Distance to the site's neighbours, change in volume per atom and substitution energy across scandium-doped crystals

For 17 scandium-doped crystals I calculated the distance to the site's neighbours, change in volume per atom and substitution energy with PET-MAD-S 1.6, using UPET, and collected the results below.

```
crystal	crystal structure	defect	mean distance to neighbours (Å)	change in volume (%)	substitution energy (eV)
Sr2TiNbO6	I4/m	Sc-doped, cell of 30 atoms	2.6927	-2.0	1.6
Ba2TiSnO6	Fm-3m	Sc-doped, cell of 40 atoms	2.0807	1.8	0.9
ZrSiC2	P3m1	Sc-doped, cell of 32 atoms	2.1556	-0.5	0.6
Ti3Al	P6_3/mmc	Sc-doped, cell of 24 atoms	2.9246	1.4	0.4
CaHgGeSb2	P-6m2	Sc-doped, cell of 30 atoms	3.4952	-1.5	0.4
Hf2Sn2TeS7	Cm	Sc-doped, cell of 24 atoms	2.5793	-0.5	0.3
TiSi	Cmmm	Sc-doped, cell of 32 atoms	2.8250	1.1	0.3
TiRu	CsCl type	Sc-doped, cell of 32 atoms	2.7179	0.8	0.3
Y4ZrHfO10	Amm2	Sc-doped, cell of 32 atoms	2.1726	-1.7	0.2
YIr2	cubic Laves	Sc-doped, cell of 24 atoms	3.1182	-0.9	0.2
AlN	wurtzite	Sc-doped, cell of 36 atoms	2.0510	2.0	0.0
ZrHf2Al	Pmm2	Sc-doped, cell of 32 atoms	3.1198	0.2	0.0
Zr4CN3	R-3m	Sc-doped, cell of 32 atoms	2.3260	-0.4	-0.1
Y5Ir3	P4/ncc	Sc-doped, cell of 32 atoms	3.0804	-1.0	-0.3
YB2	P6/mmm	Sc-doped, cell of 24 atoms	2.6616	-2.2	-0.6
Zr5HfN6	P-1	Sc-doped, cell of 24 atoms	2.2861	-0.6	-0.8
ZrHfNbN3	Imm2	Sc-doped, cell of 30 atoms	2.2433	-0.5	-1.1
```

Of all the crystals here, Sc-doped ZrHfNbN3 has the lowest substitution energy, −1.1 eV, and Sc-doped Sr2TiNbO6 the highest, 1.6 eV. Sorting by change in volume per atom tells little about substitution energy. The two look unrelated in this set. Averaged over the 3 crystals that contain oxygen, the substitution energy is 0.9 eV. For the rest it is 0.0 eV. Note on the defects: they are neutral, and atoms are exchanged with the pure elements in the energies.